Consider the following 10 crystals of space group Fm-3m that contain oxygen. Their density, band gap and lattice parameter a were calculated using GPAW at the PBEsol level, and the results are given in the table.

<table>
<tr><th>crystal</th><th>density (g/cm³)</th><th>band gap (eV)</th><th>a (Å)</th></tr>
<tr><td>Sr2NbInO6</td><td>5.89</td><td>3.7</td><td>8.145</td></tr>
<tr><td>Sr2CoMoO6</td><td>5.90</td><td>0.0</td><td>7.827</td></tr>
<tr><td>Ca2HfSnO6</td><td>5.93</td><td>3.7</td><td>8.094</td></tr>
<tr><td>BaSrNb2O6</td><td>6.36</td><td>0.0</td><td>8.088</td></tr>
<tr><td>Ba2MnTeO6</td><td>6.71</td><td>0.0</td><td>8.182</td></tr>
<tr><td>Cs2NbSbO6</td><td>6.96</td><td>1.4</td><td>8.194</td></tr>
<tr><td>LaLuAl2O6</td><td>7.44</td><td>3.2</td><td>7.453</td></tr>
<tr><td>SrHf2PbO6</td><td>8.88</td><td>3.1</td><td>8.240</td></tr>
<tr><td>HfTiPb2O6</td><td>9.41</td><td>2.4</td><td>8.041</td></tr>
<tr><td>ZnWPb2O6</td><td>9.98</td><td>2.6</td><td>7.967</td></tr>
</table>

Setting the density against the lattice parameter a, we find no consistent pattern in these crystals. The highest density in the table belongs to ZnWPb2O6, at 9.98 g/cm³, and the lowest to Sr2NbInO6, at 5.89 g/cm³.